### Crystals that contain barium: band gap and formation energy

The table below lists the band gap and formation energy of 13 crystals that contain barium. All values were calculated with PBE in CP2K 2026.2.

| crystal | band gap (eV) | formation energy (eV/atom) |
|---|---|---|
| BaAl2Ga2 (Imm2) | 0.0 | -0.3596 |
| BaCaAl2Ga6 (C222) | 0.0 | -0.3669 |
| BaSr3Pb4 (Cm) | 0.0 | -0.5619 |
| BaV2PbSe6 (P-6m2) | 0.0 | -0.8403 |
| BaTiH2Se2 (Pmm2) | 0.7 | -0.8491 |
| BaCa2Sb2 (Cmc2_1) | 0.3 | -1.0474 |
| Ba2SbI (P3m1) | 1.5 | -1.4242 |
| BaMgCl2F2 (R-3m) | 2.6 | -2.4647 |
| BaSi3GeO9 (P-6c2) | 3.9 | -2.5676 |
| BaCaTa2O6 (I-42m) | 0.0 | -2.8663 |
| BaSc2HfO6 (R32) | 2.9 | -3.2083 |
| Ba2SrZr3O9 (P-3m1) | 3.1 | -3.2828 |
| BaSrHf2O6 (Pmm2) | 3.6 | -3.4315 |

A mean band gap of 2.7 eV is found for the 5 crystals that contain oxygen. The rest of the table gives a mean of 0.6 eV. Where the band gap is larger, the formation energy is mostly lower. BaTiH2Se2 and BaCaTa2O6 run against this tendency. BaTiH2Se2 has the larger band gap (0.7 eV against 0.0 eV), yet its formation energy is higher (-0.8491 eV/atom against -2.8663 eV/atom). BaSi3GeO9 and BaSc2HfO6 likewise do not follow the tendency. With 3.9 eV, BaSi3GeO9 has a larger band gap than BaSc2HfO6, which reaches 2.9 eV. The formation energy of BaSi3GeO9 is nonetheless higher, at -2.5676 eV/atom against -3.2083 eV/atom.